Each row of the table below is one of 9 crystals that contain chlorine. The columns give the minimum direct gap, volume per atom and effective electron mass, which we calculated with PBE in VASP 6.6.1.

```
crystal            minimum direct gap (eV)  volume per atom (Å³)  electron mass (mₑ)
CsK3Cl4 (R-3m)                        4.93                35.178                 0.4
K2CuBiCl6 (Fm-3m)                     1.73                28.634                 0.4
ZnTl2Cl4 (P2_1)                       4.04                32.281                 0.9
La3YCl4O4 (I4mm)                      4.20                19.282                 0.9
Cs3BrCl2 (P-6m2)                      4.36                46.108                 0.4
Be2GaN2Cl (P-6m2)                     1.15                10.133                 0.7
Cd2ClOF (Cmme)                        0.94                23.724                 0.3
LiCuCl2 (P4/mmm)                      1.74                17.004                 0.3
LiPdClO6 (P312)                       1.49                10.816                 1.6
```

Of all the crystals, Cs3BrCl2 had the largest volume per atom (46.108 Å³), while Be2GaN2Cl had the smallest (10.133 Å³). Next we compared the minimum direct gap with the volume per atom. Crystals with a larger minimum direct gap mostly had a larger volume per atom as well, though not in every case. The trend did not hold for every pair. La3YCl4O4 had the larger minimum direct gap (4.20 eV against 1.73 eV), yet its volume per atom (19.282 Å³) was smaller than that of K2CuBiCl6 (28.634 Å³). The tendency did not hold for LiCuCl2 and Cd2ClOF either. Although LiCuCl2 had a larger minimum direct gap (1.74 eV, compared with 0.94 eV for Cd2ClOF), its volume per atom (17.004 Å³) was smaller than that of Cd2ClOF (23.724 Å³). We split the table into two groups. The 3 crystals that contain oxygen had a mean volume per atom of 17.941 Å³, and the rest had a mean of 28.223 Å³.